Using ABINIT and PBE, we obtained the density and volume per atom of 13 crystals of space group R-3m, listed in the table that follows. We include the mean atomic mass for reference. It is obtained from the formula, not computed.

```json
[
  {"crystal": "B6As", "density (g/cm³)": 3.6, "volume per atom (Å³)": 9.3, "mean atomic mass (u)": 20},
  {"crystal": "ScAlN2", "density (g/cm³)": 4.2, "volume per atom (Å³)": 10.0, "mean atomic mass (u)": 25},
  {"crystal": "Li4BrCl3", "density (g/cm³)": 2.5, "volume per atom (Å³)": 18.1, "mean atomic mass (u)": 27},
  {"crystal": "LiSbO2", "density (g/cm³)": 5.1, "volume per atom (Å³)": 13.0, "mean atomic mass (u)": 40},
  {"crystal": "Zr5SiN8", "density (g/cm³)": 5.5, "volume per atom (Å³)": 12.9, "mean atomic mass (u)": 43},
  {"crystal": "Sc", "density (g/cm³)": 3.0, "volume per atom (Å³)": 24.7, "mean atomic mass (u)": 45},
  {"crystal": "MgZnSe2", "density (g/cm³)": 5.1, "volume per atom (Å³)": 20.1, "mean atomic mass (u)": 62},
  {"crystal": "Rb2O", "density (g/cm³)": 3.0, "volume per atom (Å³)": 34.7, "mean atomic mass (u)": 62},
  {"crystal": "CaZrAs2", "density (g/cm³)": 5.0, "volume per atom (Å³)": 23.2, "mean atomic mass (u)": 70},
  {"crystal": "GeSnSe2", "density (g/cm³)": 5.8, "volume per atom (Å³)": 25.2, "mean atomic mass (u)": 87},
  {"crystal": "InCd", "density (g/cm³)": 7.4, "volume per atom (Å³)": 25.3, "mean atomic mass (u)": 114},
  {"crystal": "SnPbSe2", "density (g/cm³)": 6.9, "volume per atom (Å³)": 28.9, "mean atomic mass (u)": 121},
  {"crystal": "SnPbTe2", "density (g/cm³)": 7.1, "volume per atom (Å³)": 34.2, "mean atomic mass (u)": 145}
]
```

The density is highest for InCd (7.4 g/cm³) and lowest for Li4BrCl3 (2.5 g/cm³). Broadly, where the density is higher, the mean atomic mass is higher too. One exception is given by LiSbO2 and Rb2O: the density is higher for LiSbO2 (5.1 g/cm³) than for Rb2O (3.0 g/cm³), while the mean atomic mass is lower for LiSbO2 (40 u) than for Rb2O (62 u). Comparing Rb2O with LiSbO2, the first has heavier atoms but still the lower density. This follows from the room its atoms occupy, 34.7 Å³ per atom rather than 13.0 Å³. The 3 crystals that contain tin have a mean density of 6.6 g/cm³, compared with 4.4 g/cm³ for the rest.